Here we collect calculated values of the net spin moment per atom, surface energy and work function for 15 films that contain cobalt. Every value comes from PBEsol calculations run in GPAW.

```
crystal,crystal structure,film,net moment per atom (μB),surface energy (J/m²),work function (eV)
ZrGaCo2(110),Heusler,6.3 Å,0.000,2.001,4.24
AlCoRh(11-20),P3m1,6.7 Å,0.496,2.172,4.36
CoCu2(111),fluorite,6.3 Å,0.596,1.035,4.45
FeCoB(110),Fmmm,5.3 Å,1.071,3.052,4.54
CoAg(10-10),R-3m,5.4 Å,0.883,1.447,4.59
CoPd(11-20),WC type,9.3 Å,1.123,2.113,4.61
V2MnCo(110),P4/mmm,4.0 Å,0.000,2.695,4.70
AlCoRu(001),Cmcm,4.2 Å,0.751,2.067,4.83
AlFe3Co2(110),P4/mmm,5.9 Å,1.795,2.417,4.84
Co2NiCu(100),I4/mmm,5.1 Å,1.084,2.578,4.84
AlCo2Ir(010),Immm,4.1 Å,0.802,2.183,4.88
Fe2CoRh(110),P4/mmm,6.1 Å,2.160,2.413,4.92
CoRh(010),Amm2,5.5 Å,1.175,2.727,4.97
Fe3Co(010),Cmmm,5.9 Å,2.366,2.755,5.01
CoPt(10-10),R-3m,3.8 Å,1.216,2.291,5.12
```

As a general trend, a crystal with a larger net spin moment per atom tends to have a larger work function too. Compare CoPd(11-20) with AlCo2Ir(010). The net spin moment per atom is 1.123 μB for CoPd(11-20) and 0.802 μB for AlCo2Ir(010), so CoPd(11-20) has the larger net spin moment per atom, but its work function is smaller: 4.61 eV against 4.88 eV. The 4 crystals that contain iron have a mean net spin moment per atom of 1.848 μB, the others a mean of 0.739 μB.